# Computed maximum shift of a host atom and defect formation energy of oxygen vacancies in crystals that contain oxygen

Gathered in the table are 9 oxygen vacancies in crystals that contain oxygen, together with their maximum shift of a host atom and defect formation energy as calculated with SevenNet using SevenNet-l3i5.

```
crystal,crystal structure,defect,max. shift of a host atom (Å),defect formation energy (eV)
Mg2Zn3O5,R3m,"O vacancy (site 2 of 5), cell of 29 atoms",0.23,4.0
Ge2N2O,Cmc2_1,"O vacancy, cell of 29 atoms",0.33,3.3
SiGeSn2O8,Cmm2,"O vacancy (site 4 of 4), cell of 23 atoms",0.57,3.8
SiO2,Ima2,"O vacancy (site 3 of 3), cell of 35 atoms",0.35,5.5
ZnRh2O4,spinel,"O vacancy, cell of 55 atoms",0.29,3.0
KNbO3,Amm2,"O vacancy (6-fold site), cell of 29 atoms",0.38,4.7
SiGe3O8,P2/m,"O vacancy (site 4 of 4), cell of 47 atoms",0.22,4.1
HfTi2GeO8,C222,"O vacancy (next to 1 Ge, 1 Hf and 1 Ti), cell of 35 atoms",0.44,4.3
ZrHf3O8,P2/m,"O vacancy (site 2 of 4), cell of 23 atoms",0.06,7.0
```

Knowing the defect formation energy of a crystal in this set says little about its maximum shift of a host atom, since the two vary without any evident pattern. At one end of the range of maximum shifts of a host atom stands the O vacancy in SiGeSn2O8 with 0.57 Å, at the other the O vacancy in ZrHf3O8 with 0.06 Å. For the 4 crystals that contain germanium, the mean maximum shift of a host atom comes to 0.39 Å, and for the remaining crystals to 0.26 Å.